# Longitudinal speed of sound, Grüneisen parameter, formation energy and heat capacity at 300 K across crystals that contain palladium

For 16 crystals that contain palladium, the table gives longitudinal speed of sound, Grüneisen parameter, formation energy and heat capacity at 300 K. Everything in it was computed with PET-OMAD-S in UPET 0.3.1.

```
crystal,structure,longitudinal speed of sound (km/s),Grüneisen parameter at 300 K,formation energy (eV/atom),isobaric heat capacity at 300 K (J/(K·mol of atoms))
PdRu3,Cu3Au type,6.42,2.75,0.2673,24.1
ZrPdSi,half-Heusler,5.54,1.92,-0.8109,23.2
SrPd2P2,I4/mmm,5.12,2.20,-0.8981,23.9
HfPdSi,Pnma,5.10,1.84,-1.0229,23.1
Li2AlPd,F-43m,5.00,1.47,-0.5087,22.0
Pd2Si,antifluorite,4.98,2.07,-0.6975,23.3
Pd3Ir,Cu3Au type,4.87,2.53,0.1331,24.3
PdPtAs4,P2_1/c,4.85,1.57,-0.4349,23.6
PdPt3As8,R-3,4.82,1.55,-0.4788,23.5
Cu6AuPd,Fm-3m,4.58,2.40,-0.0774,24.5
Pd3Pt,Cu3Au type,4.44,2.78,-0.0300,24.5
InPd3,I4/mmm,4.44,2.70,-0.4655,24.9
Ga2Pd,antifluorite,4.07,1.90,-0.4551,24.5
InPd,CsCl type,4.03,2.88,-0.5280,25.4
CaPd,CsCl type,3.81,1.75,-0.6162,24.8
In2Pd,antifluorite,3.54,2.43,-0.4022,25.3
```

- InPd has the highest heat capacity at 300 K in the table (25.4 J/(K·mol of atoms)), and Li2AlPd has the lowest heat capacity at 300 K (22.0 J/(K·mol of atoms)).
- The heat capacity at 300 K and the longitudinal speed of sound tend to move in opposite directions here. Where the heat capacity at 300 K is higher, the longitudinal speed of sound is usually lower.
- PdRu3 and Li2AlPd go against it. The heat capacity at 300 K of PdRu3 is higher than that of Li2AlPd (24.1 J/(K·mol of atoms) and 22.0 J/(K·mol of atoms)), but the longitudinal speed of sound of PdRu3 is higher: 6.42 km/s compared with 5.00 km/s.
- A further case is SrPd2P2 versus Pd2Si: with 23.9 J/(K·mol of atoms) against 23.3 J/(K·mol of atoms), SrPd2P2 has a higher heat capacity at 300 K, but with 5.12 km/s against 4.98 km/s, its longitudinal speed of sound is higher.
- The mean heat capacity at 300 K is 25.2 J/(K·mol of atoms) among the 3 crystals that contain indium and 23.8 J/(K·mol of atoms) among the remaining ones.